In the table, 8 films with (001) faces are listed together with their mean nearest-neighbour distance and work function, obtained from LDA calculations performed in SIESTA.

| crystal | crystal structure | film | mean nearest-neighbour distance (Å) | work function (eV) |
|---|---|---|---|---|
| AgPd(001) | – | 8 Å, Pd at the surface | 2.728 | 5.42 |
| NbB(001) | – | 8 Å, Nb at the surface | 2.056 | 3.58 |
| YSc2(001) | – | 8 Å, Sc at the surface | 3.211 | 2.37 |
| Nb3V2B5(001) | – | 8 Å, V at the surface | 2.025 | 4.25 |
| HfPdSi(001) | – | 11 Å, Si at the surface | 2.532 | 3.82 |
| Co2SiGe(001) | P2_1 | 9.0 Å | 2.260 | 4.63 |
| Sr2CrO4(001) | I4/mmm | 18.8 Å | 2.063 | 2.24 |
| AgPt(001) | – | 8 Å, Pt at the surface | 2.764 | 6.07 |

The work functions range from 2.24 eV for Sr2CrO4(001) to 6.07 eV for AgPt(001). No tendency linking the work function to the mean nearest-neighbour distance could be identified from these data.